**Calculated volume per atom and maximum atomic spin moment of crystals of space group P2_1/c that contain fluorine**

Calculations with PBE+U in VASP 6.6.1 gave the volume per atom and maximum atomic spin moment listed here for 11 crystals of space group P2_1/c that contain fluorine.

| crystal | volume per atom (Å³) | max. spin moment of an atom (μB) |
|---|---|---|
| Cs2MnFeF8 | 17.5 | 4.41 |
| K2MnFeF8 | 15.0 | 4.41 |
| CoCu3F6 | 12.7 | 2.78 |
| LiV3O2F6 | 11.4 | 1.95 |
| FeAgF4 | 14.5 | 4.40 |
| CoPbF5 | 16.3 | 3.24 |
| LiCrAg2F6 | 12.6 | 2.92 |
| Rb2MnFeF8 | 16.1 | 4.41 |
| NaFeF4 | 13.6 | 4.41 |
| Na3CrF6 | 13.0 | 2.91 |
| RbMnF4 | 16.3 | 3.87 |

As a tendency, crystals with a larger volume per atom also showed a larger maximum atomic spin moment. CoPbF5 and NaFeF4 went against this. CoPbF5 had the larger volume per atom, 16.3 Å³ against 13.6 Å³, but its maximum atomic spin moment, 3.24 μB, was smaller than the 4.41 μB of NaFeF4. The mean maximum atomic spin moment was 4.41 μB for the 5 crystals that contain iron, against 2.94 μB for the rest. With almost equal volume per atom (16.3 Å³ for CoPbF5, 16.1 Å³ for Rb2MnFeF8), the two differed clearly in maximum atomic spin moment, at 3.24 μB and 4.41 μB.